Crystals that contain oxygen: band gap on the k-point mesh and maximum atomic spin moment

This table holds band gap on the k-point mesh and maximum atomic spin moment of 12 crystals that contain oxygen. None of it is measured. I calculated everything with r2SCAN in VASP 6.6.1. Structural relaxation was done separately, with PBE+U. A gap below 0.1 eV counts as zero.

| crystal | structure | gap on the k-point mesh (eV) | max. spin moment of an atom (μB) |
|---|---|---|---|
| Na2Nb4Co2O13 | C2/m | 1.18 | 2.68 |
| CsLiMnO3 | Cmcm | 1.29 | 2.71 |
| Ca3ZnCrO6 | R-3c | 0.37 | 1.93 |
| VCuPO4 | P2_1/c | 1.92 | 2.63 |
| MgVAgO4 | Pnma | 2.42 | 0.00 |
| V2P2O7 | P2_1/c | 2.66 | 2.66 |
| Ca4ZrCr3O12 | Cmmm | 0.00 | 2.06 |
| NaFeGeO4 | P2_13 | 2.74 | 4.06 |
| MnAgP2O7 | P2_1 | 0.82 | 3.82 |
| Mg2V2CdO8 | P2_1/c | 3.52 | 0.00 |
| Cs2Mn4O9 | I-42d | 0.57 | 2.75 |
| Fe3OF5 | C2/m | 0.00 | 4.05 |

Sorting by band gap on the k-point mesh gives no clear order in the maximum atomic spin moment. I split the table: 4 crystals contain vanadium, with a mean band gap on the k-point mesh of 2.63 eV. The rest have a mean of 0.87 eV.